# Crystals of space group P3m1: computed formation energy and elastic constant C13

The table lists 7 crystals of space group P3m1. For each, the formation energy and elastic constant C13 come from MACE-MPA-0+D3(BJ) calculations run in MACE.

```
crystal	formation energy (eV/atom)	C13 (GPa)
Ga4SbAs2P	-0.25	41.5
ZnCd2Te2S	-0.37	27.5
Ga2TeSe	-0.44	14.4
Ga8Te3Se3S2	-0.49	15.9
Cd4Hg2SeS5	-0.50	39.2
GaIn3Se2S2	-0.55	9.9
Ga7InSe8	-0.58	12.4
```

On the whole, the formation energy is higher where the elastic constant C13 is higher. Not every pair follows the tendency. Cd4Hg2SeS5 has a higher elastic constant C13 than Ga2TeSe (39.2 GPa against 14.4 GPa), yet its formation energy of -0.50 eV/atom is lower than the -0.44 eV/atom of Ga2TeSe. Ga4SbAs2P has the highest formation energy in the table (-0.25 eV/atom). The lowest formation energy belongs to Ga7InSe8 (-0.58 eV/atom).